Crystals of space group R3m: Debye temperature and elastic constant C33

The table lists 14 crystals of space group R3m with their Debye temperature and elastic constant C33. I calculated all values with PET-OMAD-S in UPET 0.3.1.

```
crystal     elastic Debye temperature (K)  C33 (GPa)
HgSnTeSe                           139.95         65
Zn6HgTe7                           197.90         88
Cd2SnPb2S5                         229.27         90
In4SbP3                            232.07        108
ZnAlSbTe                           251.81         99
GeSnSeS                            252.98         53
In8As4P3N                          253.16        113
Ge9Sn                              288.35        119
WSiC2                              461.60        455
TaSiC2                             483.54        387
CaTiPN                             543.51        230
NbVPC                              554.75        318
ZrTi4Nb3N8                         694.42        408
HfTi3CN3                           704.92        436
```

The elastic constant C33 and the Debye temperature tend to rise together in this table. Compare Cd2SnPb2S5 with GeSnSeS: Cd2SnPb2S5 has the higher elastic constant C33 (90 GPa versus 53 GPa), but a Debye temperature (229.27 K) that is lower than that of GeSnSeS (252.98 K). I find another exception in WSiC2 and NbVPC: WSiC2 has the higher elastic constant C33 of the two (455 GPa versus 318 GPa) and still shows a lower Debye temperature (461.60 K versus 554.75 K). Caveat: calculations of this kind say nothing about whether all of these crystals can be made, and some have only been described on paper.